**Point defects in crystals that contain lithium and their change in volume per atom and maximum atomic spin moment**

Here we compare 14 point defects in crystals that contain lithium. For each, the table gives the change in volume per atom and maximum atomic spin moment. These were calculated with PBEsol, using the unnamed code.

<table>
<tr><th>crystal</th><th>crystal structure</th><th>defect</th><th>change in volume (%)</th><th>max. spin moment of an atom (μB)</th></tr>
<tr><td>LiTaO3</td><td>R3c</td><td>Pb-doped, cell of 40 atoms</td><td>1.749</td><td>0.106</td></tr>
<tr><td>NaLi4F5</td><td>I4/mmm</td><td>Zn-doped, cell of 50 atoms</td><td>4.019</td><td>0.170</td></tr>
<tr><td>LiNbO3</td><td>R-3</td><td>Sn-doped, cell of 40 atoms</td><td>0.694</td><td>0.185</td></tr>
<tr><td>Li2PNO2</td><td>Cmc2_1</td><td>12.5% C</td><td>1.115</td><td>0.342</td></tr>
<tr><td>Li2AlGaO4</td><td>C222_1</td><td>25% Ti</td><td>2.197</td><td>0.442</td></tr>
<tr><td>Li4HN</td><td>I4_1/a</td><td>C-doped, cell of 24 atoms</td><td>2.843</td><td>0.455</td></tr>
<tr><td>Li7BiO6</td><td>R3</td><td>N-doped, cell of 28 atoms</td><td>1.476</td><td>0.616</td></tr>
<tr><td>LiCo2</td><td>P6_3/mmc</td><td>4.17% Ni</td><td>−0.018</td><td>1.660</td></tr>
<tr><td>LiLa2FeO6</td><td>R-3</td><td>8.33% S</td><td>7.392</td><td>2.200</td></tr>
<tr><td>Li2MnN2</td><td>P-3m1</td><td>6.25% C</td><td>0.546</td><td>2.458</td></tr>
<tr><td>LiAlO2</td><td>P4_12_12</td><td>Co-doped, cell of 32 atoms</td><td>0.969</td><td>2.645</td></tr>
<tr><td>LiO</td><td>P6_3/mmc</td><td>Fe-doped, cell of 72 atoms</td><td>0.322</td><td>2.680</td></tr>
<tr><td>Li4FeCuCl8</td><td>C2/m</td><td>12.5% Se</td><td>1.151</td><td>2.868</td></tr>
<tr><td>Li2FeCoO4</td><td>R-3m</td><td>Zn-doped, cell of 32 atoms</td><td>3.085</td><td>3.491</td></tr>
</table>

There is no clear tendency linking the change in volume per atom to the maximum atomic spin moment here.